The table lists the calculated density of states near the Fermi level, outward shift of the neighbours and maximum shift of a host atom of 9 point defects in crystals that contain tin, obtained with PBEsol in VASP.

```
crystal     crystal structure                                                defect  DOS within 0.4 eV of the Fermi level (states/eV per atom)  mean outward shift of neighbours (Å)  max. shift of a host atom (Å)
Si3GeSnC3                P3m1            Si vacancy (site 2 of 3), cell of 31 atoms                                                       0.13                                 0.110                           0.39
Si4Ge2SnC3               P3m1      C-on-Ge antisite (site 1 of 2), cell of 30 atoms                                                       0.13                                −0.335                           0.38
SiGe7Sn4                 P3m1     Sn-on-Ge antisite (site 1 of 7), cell of 36 atoms                                                       0.16                                 0.132                           0.15
Si3Ge3SnC                P3m1                   Ge-on-Sn antisite, cell of 32 atoms                                                       0.09                                −0.123                           0.15
AuSn                NiAs type                          Sn vacancy, cell of 31 atoms                                                       0.37                                 0.042                           0.11
CaHfAg2Sn4             P4/mmm  Ag vacancy (next to 4 Ca and 8 Sn), cell of 31 atoms                                                       0.45                                −0.009                           0.09
InAg9AuSn                P4mm  Ag vacancy (next to 8 Ag and 4 Au), cell of 23 atoms                                                       0.30                                −0.048                           0.08
TaSnS2               P6_3/mmc                          Sn vacancy, cell of 31 atoms                                                       0.37                                −0.047                           0.05
MgCuSn           half-Heusler                          Mg vacancy, cell of 23 atoms                                                       0.39                                −0.016                           0.04
```

Where the maximum shift of a host atom is larger, the density of states near the Fermi level is mostly lower. One exception is the Ag vacancy in CaHfAg2Sn4, whose maximum shift of a host atom (0.09 Å) is larger than that of the Sn vacancy in TaSnS2 (0.05 Å) while its density of states near the Fermi level (0.45 states/eV per atom) is higher than that of the Sn vacancy in TaSnS2 (0.37 states/eV per atom). The Si vacancy in Si3GeSnC3 has the largest maximum shift of a host atom in the table (0.39 Å), and the Mg vacancy in MgCuSn has the smallest maximum shift of a host atom (0.04 Å).